# Degree of spin polarisation near the Fermi level, maximum atomic spin moment and density of states near the Fermi level computed for crystals that contain iron

The following table gives calculated degree of spin polarisation near the Fermi level, maximum atomic spin moment and density of states near the Fermi level for 14 crystals that contain iron. The calculations used PBEsol and were carried out with VASP.

```
crystal             degree of spin polarisation (%)  max. spin moment of an atom (μB)  DOS within 0.2 eV of the Fermi level (states/eV per atom)
FePb3S4 (Cmmm)                                 96.8                               3.3                                                      0.571
Ga2Fe4Co (R-3m)                                20.4                               2.2                                                      0.802
FeCoNiPt (P4/mmm)                              58.5                               2.8                                                      0.827
FeNiPBr (P3m1)                                 42.2                               0.3                                                      0.841
Fe2Ni (Cmcm)                                   14.3                               2.4                                                      0.897
Fe3Si (Cu3Au type)                             50.3                               2.0                                                      0.901
Fe2Ni2PdPt3 (Cmmm)                             53.6                               3.1                                                      0.912
FeCo2NiB2 (Fmm2)                               47.6                               1.9                                                      1.018
FeCo2Ni4 (R-3m)                                67.5                               2.4                                                      1.093
FeCoNi2 (F-43m)                                66.7                               2.6                                                      1.102
MnFe3NiPt (Pm)                                 16.4                               2.5                                                      1.267
Mn3Fe5 (Cmm2)                                  44.9                               2.2                                                      1.282
FeCoNi6 (P4/mmm)                               76.2                               2.8                                                      1.288
MnFe3CoNi (Amm2)                               10.8                               2.4                                                      1.484
```

The density of states near the Fermi level does not follow the degree of spin polarisation near the Fermi level in any evident way within this set. For the 3 crystals that contain manganese, the density of states near the Fermi level averages 1.344 states/eV per atom. The other crystals average 0.932 states/eV per atom. Within the table, the density of states near the Fermi level is highest for MnFe3CoNi, at 1.484 states/eV per atom, and lowest for FePb3S4, at 0.571 states/eV per atom.